The table below lists the formation energy, volume per atom and density of states near the Fermi level of 16 crystals of space group P-4m2, all of which were calculated with PBEsol in VASP.

| crystal | formation energy (eV/atom) | volume per atom (Å³) | DOS within 0.2 eV of the Fermi level (states/eV per atom) |
|---|---|---|---|
| HfTaO4 | -3.02 | 10.53 | 0.7 |
| TiWO4 | -2.28 | 9.70 | 1.1 |
| LiNiO2 | -1.08 | 9.77 | 0.6 |
| La2CuPdSb4 | -0.84 | 24.40 | 0.4 |
| La2CuRhSb4 | -0.78 | 24.35 | 0.6 |
| ZrSnTe4 | -0.33 | 30.67 | 0.6 |
| Ca3Hf3Ge2C2 | -0.29 | 19.13 | 0.5 |
| Ca3Hf3Si2C2 | -0.22 | 18.91 | 0.5 |
| Li3MgGa4 | -0.22 | 16.11 | 0.4 |
| CrAl2FeGe2 | -0.19 | 14.50 | 0.4 |
| MnFeNi3Pt3 | -0.19 | 12.70 | 0.8 |
| Al2Ni2CuPt | -0.18 | 15.01 | 0.6 |
| RbInPbP2 | -0.04 | 35.89 | 0.3 |
| Fe2Co3Ni3 | -0.04 | 10.56 | 0.8 |
| Al2Co2CuPt | 0.05 | 15.12 | 1.2 |
| Ge2SnPb | 0.16 | 30.04 | 0.1 |

Of all the crystals listed, RbInPbP2 shows the largest volume per atom (35.89 Å³) and TiWO4 the smallest (9.70 Å³). The density of states near the Fermi level and the volume per atom broadly move in opposite directions, so that crystals whose density of states near the Fermi level is higher usually have a smaller volume per atom. An exception to the trend appears when Al2Co2CuPt is compared with LiNiO2. The density of states near the Fermi level of Al2Co2CuPt, 1.2 states/eV per atom, is higher than that of LiNiO2, 0.6 states/eV per atom, and still its volume per atom is larger, 15.12 Å³ against 9.77 Å³. A second departure from this tendency appears for La2CuRhSb4 and CrAl2FeGe2: although La2CuRhSb4 has the higher density of states near the Fermi level (0.6 states/eV per atom against 0.4 states/eV per atom), its volume per atom of 24.35 Å³ is larger than the 14.50 Å³ found for CrAl2FeGe2. For the 3 crystals that contain oxygen, the mean volume per atom is 10.00 Å³, and for all other crystals in the table it is 20.57 Å³.